# C-axis product of resistivity and mean free path, density and mean nearest-neighbour distance across crystals of two elements

Below are 16 crystals of two elements. The c-axis product of resistivity and mean free path, density and mean nearest-neighbour distance in the table come from PBE+D3(BJ) calculations run in VASP 6.6.1.

| crystal | c-axis product of resistivity and mean free path (×10⁻¹⁶ Ω m²) | density (g/cm³) | mean nearest-neighbour distance (Å) |
|---|---|---|---|
| TaO2 (R-3m) | 57.28 | 9.5 | 2.080 |
| NbSe2 (R3m) | 60.79 | 6.6 | 2.593 |
| TaTe2 (R3m) | 84.84 | 9.4 | 2.788 |
| AlIn (P4/mmm) | 5.07 | 5.6 | 3.029 |
| NiS (P4/nmm) | 24.95 | 4.8 | 2.202 |
| BiI2 (I4/mmm) | 50.23 | 7.6 | 3.359 |
| TaS2 (CdI2 type) | 33.92 | 7.3 | 2.466 |
| NbTe2 (R3m) | 163.55 | 7.6 | 2.786 |
| InAg (WC type) | 11.73 | 9.1 | 2.940 |
| CoS (P4/nmm) | 62.32 | 5.0 | 2.166 |
| FeS (P4/nmm) | 139.77 | 4.7 | 2.158 |
| SbI2 (I4/mmm) | 51.87 | 6.4 | 3.294 |
| LaI2 (I4/mmm) | 329.87 | 6.3 | 3.339 |
| VS2 (R3m) | 99.74 | 3.9 | 2.337 |
| Ca2P (R-3m) | 33.72 | 1.9 | 2.810 |
| ScCl (R-3m) | 47.83 | 2.9 | 2.571 |

For this set, knowing the mean nearest-neighbour distance tells you little about the c-axis product of resistivity and mean free path. BiI2 and LaI2 have nearly the same mean nearest-neighbour distance (3.359 Å and 3.339 Å), but clearly different c-axis products of resistivity and mean free path: 50.23 ×10⁻¹⁶ Ω m² and 329.87 ×10⁻¹⁶ Ω m². Averaged over the 3 entries that contain iodine, the c-axis product of resistivity and mean free path is 143.99 ×10⁻¹⁶ Ω m². The remaining crystals average 63.50 ×10⁻¹⁶ Ω m². The extremes of the c-axis product of resistivity and mean free path are LaI2 at 329.87 ×10⁻¹⁶ Ω m² and AlIn at 5.07 ×10⁻¹⁶ Ω m².